### Calculated mean nearest-neighbour distance and density of crystals that contain nitrogen

The mean nearest-neighbour distance and density of 7 crystals that contain nitrogen were calculated with PBEsol in CP2K 2026.2 and are tabulated below. Mean atomic mass is fixed by the formula and needs no calculation.

```
crystal    structure  mean atomic mass (u)  mean nearest-neighbour distance (Å)  density (g/cm³)
Si3N4         P6_3/m                  20.0                               1.7417             3.15
Si3Ge3N8          C2                  29.6                               1.7718             4.63
TiGeN2O         P2_1                  32.9                               1.8173             3.50
TiMoN2          Pmm2                  43.0                               2.1374             7.35
TaNbVN3          P-6                  61.1                               2.0396             9.60
Ta2CrRuN2       P4mm                  90.5                               2.0756            13.39
TaSeN           C2/m                  91.3                               2.1259             7.85
```

Si3N4 has the lowest density (3.15 g/cm³), and Ta2CrRuN2 the highest (13.39 g/cm³). In most cases the mean atomic mass is higher where the density is higher. Si3Ge3N8 departs from this: its density is higher than that of TiGeN2O (4.63 g/cm³ against 3.50 g/cm³), yet its mean atomic mass is lower (29.6 u against 32.9 u). The lower density of TiGeN2O compared with Si3Ge3N8 comes from its larger volume per atom, 15.59 Å³ against 10.62 Å³, which outweighs the greater mass of its atoms. Crystals that contain tantalum, 3 in number, average a density of 10.28 g/cm³, the others 4.66 g/cm³.